**A table of effective electron mass and static permittivity for crystals of space group P31m**

Here we look at 15 crystals of space group P31m. For each of them the table gives the effective electron mass and static permittivity, calculated with PBEsol in the unnamed plane-wave code.

```
crystal,electron mass (mₑ),static relative permittivity
Sc6AsN5,1.11,15.7
Si3GePb2C6,0.41,13.5
SiSn5C6,0.17,13.2
Sc3AlIn2N6,0.24,13.1
Si3Ge2PbC6,0.40,12.3
Ga6PN5,0.15,12.0
Al6AsN5,0.26,11.5
Al6PN5,0.29,10.9
Al2Ga3InN6,0.20,10.4
Al5InN6,0.28,9.4
Al5GaN6,0.29,9.0
Mg3ZnCd2Se3S3,0.15,8.5
Mg3Zn2CdSe3S3,0.15,8.5
B6AsN5,0.39,8.1
B6PN5,0.40,7.7
```

The series B6PN5 0.40 mₑ, Al6PN5 0.29 mₑ, Ga6PN5 0.15 mₑ differs in a single element, taken further down the same group each time. Along it the effective electron mass drops at every step. If we compare the static permittivity with the effective electron mass, no clear pattern appears in this set of crystals. On average, the effective electron mass is 0.59 mₑ for the 3 crystals that contain arsenic and 0.26 mₑ for the rest.